For 12 films with (11-20) faces, the electron affinity, band gap and ionisation energy were calculated with PW91, using GPAW, and the results are collected in the following table. Prior to these calculations, all structures were relaxed with r2SCAN.

| crystal | crystal structure | film | electron affinity (eV) | band gap (eV) | ionisation energy (eV) |
|---|---|---|---|---|---|
| KCrS2(11-20) | R-3m | 7.2 Å | 3.22 | 0.2 | 3.407 |
| B3SbAs2(11-20) | P3m1 | 7.0 Å | 4.70 | 0.4 | 5.080 |
| GeSn2Te2Se(11-20) | P3m1 | 8.5 Å | 4.01 | 0.8 | 4.800 |
| InSb(11-20) | wurtzite | 9.4 Å | 3.58 | 1.1 | 4.670 |
| HfSiC2(11-20) | P3m1 | 6.7 Å | 2.63 | 1.2 | 3.784 |
| ZnSiN2(11-20) | P3m1 | 4.6 Å | 4.45 | 1.2 | 5.603 |
| AlInSbP(11-20) | R3m | 8.6 Å | 3.81 | 1.2 | 4.992 |
| Mg2TeSe(11-20) | – | 8 Å, Te at the surface | 3.45 | 2.7 | 6.150 |
| MgSe(11-20) | – | 8 Å, Se at the surface | 3.54 | 2.9 | 6.412 |
| Mg2SeS(11-20) | – | 8 Å, S at the surface | 3.45 | 3.0 | 6.483 |
| Zn2BeSeS2(11-20) | P3m1 | 3.7 Å | 3.06 | 3.2 | 6.301 |
| MgO(11-20) | wurtzite | 16.5 Å | 2.39 | 3.3 | 5.658 |

A larger band gap is, for the most part, accompanied by a higher ionisation energy. One departure concerns HfSiC2(11-20) and B3SbAs2(11-20). With a band gap of 1.2 eV, HfSiC2(11-20) exceeds B3SbAs2(11-20) (0.4 eV), while its ionisation energy, at 3.784 eV, is lower than that of B3SbAs2(11-20), at 5.080 eV. Within this set, the largest band gap belongs to MgO(11-20) (3.3 eV), while the smallest band gap is found for KCrS2(11-20) (0.2 eV). A mean band gap of 3.0 eV is found for the 4 crystals that contain magnesium, as against 1.2 eV for the rest of the table.